The table lists elastic constant C12, longitudinal speed of sound, transverse speed of sound and maximum zone-centre phonon frequency without LO shift for 9 crystals of space group P-43m, all computed with SevenNet-l3i5 in SevenNet 0.13.0.

```
crystal  C12 (GPa)  longitudinal speed of sound (km/s)  transverse speed of sound (km/s)  max. phonon at Γ, no LO shift (cm⁻¹)
Zr3SiC4        123                               6.322                             2.823                                 734.2
B4P3N          101                              10.295                             6.388                                 917.1
CaZn3O4         99                               5.643                             2.451                                 486.5
Zn3CdO4        112                               5.315                             2.304                                 495.1
GaIn3N4        117                               5.704                             2.935                                 582.9
Y3GaN4         105                               5.831                             2.666                                 573.6
Al4P3N          89                               7.782                             3.774                                 488.1
Rb4MoS4          6                               2.050                             1.036                                 357.4
Sc3GaN4        129                               7.408                             3.526                                 599.7
```

The elastic constant C12 and the maximum zone-centre phonon frequency without LO shift tend to move together: higher elastic constant C12, higher maximum zone-centre phonon frequency without LO shift. One exception is GaIn3N4. Its elastic constant C12 is higher than that of B4P3N (117 GPa vs 101 GPa), but its maximum zone-centre phonon frequency without LO shift is lower (582.9 cm⁻¹ vs 917.1 cm⁻¹).